The table lists the shortest interatomic distance, density and c/a ratio of 7 crystals that contain silicon, calculated with r2SCAN in the unnamed plane-wave code.

| crystal | structure | shortest distance (Å) | density (g/cm³) | c/a |
|---|---|---|---|---|
| ZnSiP2 | chalcopyrite | 2.26 | 3.4 | 1.95 |
| SiGe | wurtzite | 2.40 | 3.9 | 1.65 |
| SiC | wurtzite | 1.88 | 3.2 | 1.64 |
| MoSi2 | P6_222 | 2.55 | 6.3 | 1.44 |
| NbSi2 | P6_422 | 2.56 | 5.7 | 1.37 |
| TaSi2 | P6_222 | 2.55 | 9.1 | 1.37 |
| SiO2 | rutile | 1.76 | 4.3 | 0.64 |

The values of density span from 9.1 g/cm³ for TaSi2 down to 3.2 g/cm³ for SiC. Crystals with a larger shortest interatomic distance tend to have a higher density. The tendency does not hold for ZnSiP2 and SiO2. Although ZnSiP2 has a larger shortest interatomic distance, 2.26 Å against 1.76 Å, its density of 3.4 g/cm³ is lower than the 4.3 g/cm³ of SiO2.